Density of states near the Fermi level and maximum atomic spin moment of crystals that contain manganese

Each row of the table is one of 19 crystals that contain manganese, and the columns give the density of states near the Fermi level and maximum atomic spin moment. These values were obtained by calculation with PBE in CP2K 2026.2. The structures used here were relaxed beforehand with PBEsol, another method.

| crystal | DOS within 0.2 eV of the Fermi level (states/eV per atom) | max. spin moment of an atom (μB) |
|---|---|---|
| VMn (WC type) | 1.55 | 1.64 |
| VMnB2 (Amm2) | 0.60 | 1.69 |
| MnGe (P2_13) | 0.40 | 2.31 |
| MnAl5Co2Ni2 (P4/mmm) | 0.49 | 2.36 |
| NbMnGe (P-62m) | 0.99 | 2.37 |
| VMnCS (P3m1) | 0.64 | 2.45 |
| MnSnPN (P3m1) | 0.50 | 2.47 |
| MnCrAsP (P3m1) | 0.72 | 2.48 |
| MnCoSb4 (P2/m) | 0.42 | 2.58 |
| MnCoP (P-62m) | 0.47 | 2.90 |
| BaNbMnP2 (I-4m2) | 0.50 | 2.98 |
| VMnAs (P4/nmm) | 0.93 | 3.24 |
| Sr2MnFeO6 (P4/mmm) | 0.15 | 3.42 |
| MnFeAgGe (F-43m) | 0.47 | 3.53 |
| ScMn2InO6 (P-3m1) | 0.15 | 3.81 |
| MnFeSb2O6 (R3) | 0.32 | 3.85 |
| MnCu2SnSe4 (I-42m) | 0.19 | 4.57 |
| TiMn2BiO6 (R3) | 0.40 | 4.63 |
| Mn3Te2Se (Imm2) | 0.37 | 4.80 |

There is a tendency here, though not a strict law. A higher density of states near the Fermi level generally goes with a smaller maximum atomic spin moment. Not every pair follows this rule. VMnAs has a higher density of states near the Fermi level than MnGe (0.93 states/eV per atom against 0.40 states/eV per atom), yet its maximum atomic spin moment is larger: 3.24 μB against 2.31 μB. A mean density of states near the Fermi level of 0.93 states/eV per atom for the 4 crystals that contain vanadium stands against 0.44 states/eV per atom for all the others.